# Computed maximum gap near the Fermi level and change in volume per atom of point defects in crystals that contain gallium

The data cover 14 point defects in crystals that contain gallium. For each one the table gives the maximum gap near the Fermi level and change in volume per atom. We calculated them with PBEsol, using GPAW.

| crystal | crystal structure | defect | max. gap near the Fermi level (eV) | change in volume (%) |
|---|---|---|---|---|
| GaAlAs2 | Cm | Hg-doped, cell of 36 atoms | 0.70 | 1.0 |
| AlGa2As3 | P3m1 | Hg-doped, cell of 36 atoms | 0.30 | 1.0 |
| Ga3AlAs4 | P-4m2 | 16.7% Sn, +1% biaxial strain in the (001) plane | 0.40 | 2.7 |
| ZnGaInTe4 | I-4 | Ag-doped, cell of 35 atoms | 0.91 | -0.4 |
| ScAlGaN3 | P3m1 | Zr-doped, cell of 24 atoms | 1.06 | 0.8 |
| Al4GaAs5 | R3m | S-doped, cell of 30 atoms | 1.13 | -0.6 |
| Al5GaAs6 | Pmm2 | Sn-doped, cell of 24 atoms | 0.46 | 2.2 |
| Ga2CdS4 | I-4 | 10% Si | 2.09 | 0.8 |
| LiGaSe2 | Pna2_1 | I-doped, cell of 32 atoms | 1.82 | 3.0 |
| GaAs | zinc blende | Si-doped, cell of 32 atoms | 0.32 | 0.3 |
| Al2GaAs3 | Imm2 | 10% Si | 1.18 | -0.3 |
| LiGaS2 | P-3m1 | Br-doped, cell of 36 atoms | 1.40 | 1.8 |
| GaAlSb2 | P-4m2 | Bi-doped, cell of 32 atoms | 0.36 | 0.6 |
| GaInS3 | R32 | 12.5% Ge | 0.26 | 0.8 |

In this table, the maximum gap near the Fermi level says little about the change in volume per atom. Among these crystals, the change in volume per atom of I-doped LiGaSe2 is largest, at 3.0 %. The change in volume per atom of S-doped Al4GaAs5 is smallest, at -0.6 %.